We calculate the density of states near the Fermi level and Fermi velocity of 11 crystals of space group C2/m with LDA, using FLEUR, and collect the results in the table below. The structures come from an earlier relaxation with PBE, not with the method used here. You do not need a calculation for the mean atomic mass, since the formula already gives it.

\begin{tabular}{lrrr}
\hline
crystal & DOS within 0.2 eV of the Fermi level (states/eV per atom) & mean atomic mass (u) & mean Fermi velocity (×10⁵ m/s) \\
\hline
InAg & 0.334 & 111.34 & 11.793 \\
CuRu & 0.843 & 82.31 & 3.280 \\
Co3Ru & 1.643 & 69.47 & 2.493 \\
Al3Pt & 0.327 & 69.01 & 7.963 \\
Al3Ir & 0.309 & 68.29 & 5.836 \\
CoCu & 0.931 & 61.24 & 2.818 \\
NiCu & 1.122 & 61.12 & 2.266 \\
FeCo3 & 1.113 & 58.16 & 2.636 \\
FeNi & 1.036 & 57.27 & 2.468 \\
Al3Ag & 0.350 & 47.20 & 11.178 \\
Al3Cu & 0.345 & 36.12 & 10.947 \\
\hline
\end{tabular}

The Fermi velocity ranges from 2.266 ×10⁵ m/s for NiCu up to 11.793 ×10⁵ m/s for InAg. Sort the table by Fermi velocity, and the density of states near the Fermi level mostly decreases along it. The tendency breaks for Al3Ag and Al3Ir. With 11.178 ×10⁵ m/s against 5.836 ×10⁵ m/s, the Fermi velocity of Al3Ag is higher, yet its density of states near the Fermi level (0.350 states/eV per atom) is higher than that of Al3Ir (0.309 states/eV per atom).